**Computed density of states near the Fermi level and Fermi velocity of crystals that contain aluminium**

Below are the density of states near the Fermi level and Fermi velocity of 10 crystals that contain aluminium. None of these numbers are measured. They come from WC calculations done in GPAW. All structures used here come from an earlier relaxation with r2SCAN. Keep in mind that the average atomic mass is simply worked out from the formula and involves no calculation of the crystal.

```
crystal	structure	DOS within 0.2 eV of the Fermi level (states/eV per atom)	mean atomic mass (u)	mean Fermi velocity (×10⁵ m/s)
Al2SbP	P4/mmm	0.5	51.7	5.96
Al2SbAs	P4/mmm	0.5	62.7	6.40
NbAlCo2	Heusler	0.3	59.4	3.33
AlCu3	Fm-3m	0.3	54.4	11.90
Al2PN	P-3m1	0.3	24.7	10.08
AlCu3	Pmmm	0.3	54.4	10.20
AlCu3	Cu3Au type	0.3	54.4	10.31
AlGaSbN	Pmm2	0.3	58.1	7.62
Ti2AlCu	Pmmm	1.0	46.6	3.06
SrAlSi	P-6m2	0.4	47.6	5.73
```

AlCu3 (Fm-3m) has the highest Fermi velocity, at 11.90 ×10⁵ m/s, while Ti2AlCu has the lowest, at 3.06 ×10⁵ m/s. In most cases, a crystal whose density of states near the Fermi level is higher has a Fermi velocity that is lower. Al2SbAs goes against this. Its density of states near the Fermi level is higher than that of NbAlCo2 (0.5 states/eV per atom against 0.3 states/eV per atom), yet its Fermi velocity is higher (6.40 ×10⁵ m/s against 3.33 ×10⁵ m/s).